Calculated values of maximum gap near the Fermi level and defect formation energy for oxygen vacancies

The table below gives the maximum gap near the Fermi level and defect formation energy for 15 oxygen vacancies. All values were obtained from PBEsol calculations carried out in VASP.

```
crystal     crystal structure                                               defect  max. gap near the Fermi level (eV)  defect formation energy (eV)
Al2SiO5                   P-1           O vacancy (site 5 of 10), cell of 31 atoms                                3.39                         6.963
ScAl3O6                    R3            O vacancy (site 1 of 2), cell of 39 atoms                                2.57                         6.867
Al2Ga2SiO8               C2/m  O vacancy (next to 2 Al and 1 Si), cell of 25 atoms                                1.62                         6.655
LaTaO4                 Cmc2_1            O vacancy (site 2 of 4), cell of 23 atoms                                2.74                         6.468
ZrO2                     C2/m            O vacancy (site 4 of 4), cell of 35 atoms                                2.57                         6.430
Mg4SiGeO8                P3m1            O vacancy (site 2 of 4), cell of 27 atoms                                2.14                         6.023
Sc2SO2               P6_3/mmc                          O vacancy, cell of 29 atoms                                1.40                         5.904
NbGaO4                 Pmc2_1            O vacancy (site 2 of 4), cell of 23 atoms                                1.03                         5.782
Mg5ZnO6                  Cmmm            O vacancy (site 4 of 4), cell of 23 atoms                                1.52                         5.656
NbGa2SbO8                  Cm            O vacancy (site 8 of 8), cell of 35 atoms                                1.49                         5.287
ZnWO4                    P2/c            O vacancy (3-fold site), cell of 23 atoms                                1.44                         4.913
Cr3AlCl4O4                  –    O vacancy (next to 4 Cr), sheet, cell of 23 atoms                                0.52                         4.816
K4Br2O                 I4/mmm                          O vacancy, cell of 34 atoms                                0.81                         4.422
WO3                    P2_1/c            O vacancy (site 3 of 6), cell of 31 atoms                                0.62                         4.323
GaInO3                     Cm            O vacancy (site 2 of 6), cell of 29 atoms                                1.87                         2.624
```

Of all entries, the maximum gap near the Fermi level is largest for the O vacancy in Al2SiO5, at 3.39 eV, and smallest for the O vacancy in Cr3AlCl4O4, at 0.52 eV. In general, the defect formation energy increases with the maximum gap near the Fermi level, so that a larger maximum gap near the Fermi level mostly goes along with a higher defect formation energy.

Comparing the O vacancy in GaInO3 and the O vacancy in NbGaO4 shows a deviation from this behaviour, since the O vacancy in GaInO3 combines a larger maximum gap near the Fermi level (1.87 eV against 1.03 eV) with a defect formation energy that is lower (2.624 eV against 5.782 eV). For the 3 crystals that contain silicon, we obtain a mean maximum gap near the Fermi level of 2.38 eV, while the rest average 1.55 eV.